**Crystals that contain platinum: calculated mean nearest-neighbour distance and density**

We calculate the mean nearest-neighbour distance and density of 19 crystals that contain platinum with PBEsol, using VASP 6.6.1, and collect the results in the table below.

| crystal | structure | mean nearest-neighbour distance (Å) | density (g/cm³) |
|---|---|---|---|
| Hf4AlGaPt2 | Pmmm | 2.8664 | 14.14 |
| SrZrPt4 | F-43m | 2.8352 | 14.61 |
| InPtSn | I-4m2 | 2.7719 | 10.85 |
| Pt2Sb3 | P6_3/mmc | 2.7579 | 11.29 |
| SrPd4Pt | Cmmm | 2.7362 | 10.84 |
| LaZn2Pt3 | Cmmm | 2.6915 | 13.35 |
| LaPt2Si | R-3m | 2.6550 | 11.68 |
| TiPtTe2Se2 | P3m1 | 2.6028 | 7.88 |
| CoPdPt | P3m1 | 2.5811 | 14.70 |
| PdPt5SiGe2 | Amm2 | 2.4859 | 15.62 |
| Pt2TeSeS2 | Pm | 2.4782 | 9.43 |
| Pt2SiGe | Pmn2_1 | 2.4576 | 13.12 |
| HfPt2Si | P2_1/m | 2.4534 | 14.86 |
| PdPt3Si2 | Amm2 | 2.4313 | 14.49 |
| Co2NiPtGe8 | C2/m | 2.4264 | 8.50 |
| PtIrSi | Pm | 2.3862 | 16.12 |
| CoNi4Pt3Si8 | Pm | 2.3062 | 8.83 |
| Lu2CoPtC2 | Pmmm | 2.0422 | 11.81 |
| Co2PtPbO4 | P2/m | 1.9664 | 10.75 |

The mean nearest-neighbour distance and the density show no clear relation in this table. Compare Pt2SiGe with Co2NiPtGe8. Their mean nearest-neighbour distances almost match, at 2.4576 Å and 2.4264 Å, while their densities differ clearly, at 13.12 g/cm³ and 8.50 g/cm³.